For 13 sheets that contain selenium, the table gives the ionisation energy and electron affinity as calculated in CP2K at the PBE level. All structures had been relaxed beforehand with PBE+D3(BJ).

| crystal | form | ionisation energy (eV) | electron affinity (eV) |
|---|---|---|---|
| WMoSe4 | 2 layers | 5.028 | 3.8 |
| WSe2 | parallel, Se over Se | 4.962 | 3.5 |
| HfSn2Se6 | 2 layers | 5.901 | 5.6 |
| Re3Te2Se2Br | 2 layers | 5.785 | 5.0 |
| HfSeS | 4 layers | 5.771 | 5.1 |
| PtSeS | 2 layers | 5.001 | 4.5 |
| Ta2GaBiSe8 | single layer | 5.633 | 5.2 |
| Pt2SnSe6 | single layer | 5.394 | 4.3 |
| PtSnSe2S2 | 2 layers | 5.347 | 4.8 |
| PtSnSe4 | 2 layers | 5.438 | 4.8 |
| WSeS | 3 layers | 4.903 | 3.8 |
| Hf2TiSe6 | single layer | 5.279 | 5.2 |
| PtSe2 | parallel, Se over Pt | 5.048 | 4.4 |

There is a tendency for the electron affinity to be larger when the ionisation energy is higher. PtSnSe4 and Hf2TiSe6 go against this tendency. PtSnSe4 has the higher ionisation energy (5.438 eV against 5.279 eV), yet its electron affinity is smaller: 4.8 eV against 5.2 eV. HfSn2Se6 has the highest ionisation energy in the table, 5.901 eV, and WSeS has the lowest ionisation energy, 4.903 eV. With an ionisation energy of 4.962 eV for WSe2 and 5.001 eV for PtSeS, the two are close, yet their electron affinities differ: 3.5 eV against 4.5 eV.